Listed below are the calculated change in volume per atom and distance to the site's neighbours of 13 point defects in crystals that contain oxygen. All values come from PET-OMat-S calculations carried out in UPET.

| crystal | crystal structure | defect | change in volume (%) | mean distance to neighbours (Å) |
|---|---|---|---|---|
| La2AlFeO6 | R-3 | Hg-doped, cell of 40 atoms | 6.71 | 2.234 |
| LuYGa2O6 | Imm2 | 16.7% Cl | 23.04 | 2.667 |
| SrTiO3 | cubic perovskite | Mn-doped, cell of 40 atoms | -0.81 | 1.943 |
| TiO2 | rutile | 12.5% Br | 15.79 | 2.537 |
| SiO2 | P4_2/mnm | Pd-doped, cell of 24 atoms | 4.29 | 1.952 |
| WMoO6 | Amm2 | Ta-doped, cell of 32 atoms | 0.34 | 1.922 |
| MgTaNbO6 | P-42_1m | W-doped, cell of 36 atoms | -0.30 | 2.008 |
| In2Ge2O7 | Fd-3m | Ga-doped, cell of 44 atoms | 0.69 | 1.990 |
| ZnWO4 | P2/c | Ga-doped, cell of 24 atoms | -1.61 | 2.040 |
| Ti2O3 | R-3c | 4.17% F | 0.66 | 2.203 |
| YVO4 | I4_1/a | Se-doped, cell of 24 atoms | 5.94 | 2.349 |
| GaCuO2 | P6_3/mmc | 25% F | 8.92 | 2.291 |
| SnO2 | I4_1/amd | As-doped, cell of 30 atoms | 5.18 | 2.540 |

- Crystals with a larger distance to the site's neighbours tend to have a larger change in volume per atom as well.
- The tendency does not hold for every pair. For Ga-doped ZnWO4, the distance to the site's neighbours is larger than for Pd-doped SiO2 (2.040 Å and 1.952 Å), but the change in volume per atom is smaller (-1.61 % and 4.29 %).
- A further exception is As-doped SnO2. Its distance to the site's neighbours of 2.540 Å is larger than the 2.291 Å of GaCuO2 with 25% F, yet its change in volume per atom, 5.18 %, is smaller than that of GaCuO2 with 25% F (8.92 %).
- The distance to the site's neighbours is largest for LuYGa2O6 with 16.7% Cl, at 2.667 Å, and smallest for Ta-doped WMoO6, at 1.922 Å.